Each of the 14 crystals of space group Imm2 in the table was calculated with PET-OMat-S in UPET, and the table gives the resulting mean nearest-neighbour distance, Debye temperature and bulk modulus.

```
crystal     mean nearest-neighbour distance (Å)  elastic Debye temperature (K)  bulk modulus (GPa)
FeNi2Pt2                                  2.496                            328                 182
SiGeSn2                                   2.544                            274                  49
MgCdHg3Se5                                2.673                            166                  43
Mg4CdSe4S                                 2.572                            239                  47
Ga2Se2S                                   2.329                            242                  25
CoIrRuSi6                                 2.333                            414                 168
VWN2                                      2.126                            668                 364
VNiCu                                     2.511                            447                 179
GeSn5C4                                   2.258                            385                  93
MgCdHg3S5                                 2.551                            195                  51
Ta5VC3N3                                  2.073                            525                 281
MgCdHg3Te5                                2.861                            147                  33
InAu2Sb3                                  2.740                            127                  55
CoNiRu                                    2.505                            495                 204
```

As a rule, though not without exceptions, the mean nearest-neighbour distance is smaller for crystals whose Debye temperature is higher. A departure from this pattern is seen for VNiCu and Ga2Se2S. Their Debye temperatures are 447 K and 242 K, so VNiCu has the higher Debye temperature, but the mean nearest-neighbour distances are 2.511 Å and 2.329 Å, so the mean nearest-neighbour distance of VNiCu is larger.